**Table of mean nearest-neighbour distance, layer spacing and energy above the bulk for sheets that contain tellurium**

The mean nearest-neighbour distance, layer spacing and energy above the bulk shown for these 8 sheets that contain tellurium come from PBE+D3(BJ) calculations run in GPAW.

```
crystal,form,mean nearest-neighbour distance (Å),layer spacing (Å),energy above the bulk (J/m²)
PtTeS,5 layers,2.5634,5.42,0.998
HfPtTe2S2,2 layers,2.5298,6.03,0.552
VTe2,4 layers,2.6736,6.42,0.659
GaTlTeSe,4 layers,2.6738,8.18,0.469
GaInTe2,2 layers,2.6906,8.59,0.311
SbAsTeSe2,3 layers,2.7746,9.36,0.464
InBiTeSe2,3 layers,2.8769,9.49,0.407
InSb3Te5Se,2 layers,2.9470,9.84,0.462
```

Crystals with a larger layer spacing tend to have a larger mean nearest-neighbour distance, though not in every case. Compared with PtTeS, HfPtTe2S2 has the larger layer spacing (6.03 Å against 5.42 Å) and still the smaller mean nearest-neighbour distance (2.5298 Å against 2.5634 Å). A mean layer spacing of 9.22 Å holds for the 4 crystals that contain selenium, and one of 6.62 Å for the others.